Here we compare lattice parameter b and lattice parameter c for 7 crystals of space group Pnma that contain platinum. The values come from calculations with PET-OMat-S, run in UPET.

| crystal | b (Å) | c (Å) |
|---|---|---|
| CaGaPt | 4.471 | 7.601 |
| Pt2Si | 3.677 | 7.650 |
| PtGe | 3.732 | 6.169 |
| PtWSi | 3.949 | 7.344 |
| TiPtSi | 3.843 | 7.381 |
| YPt | 4.518 | 5.576 |
| Pt2Ge | 3.554 | 8.087 |

Lattice parameter b spans from 3.554 Å for Pt2Ge to 4.518 Å for YPt. So YPt has the largest lattice parameter b and Pt2Ge the smallest lattice parameter b. Lattice parameter c and lattice parameter b tend to move in opposite directions. Where the lattice parameter c is larger, the lattice parameter b is mostly smaller. One exception is CaGaPt compared with PtGe. The lattice parameter c of CaGaPt is larger (7.601 Å against 6.169 Å). Its lattice parameter b, 4.471 Å, is still larger than the 3.732 Å of PtGe.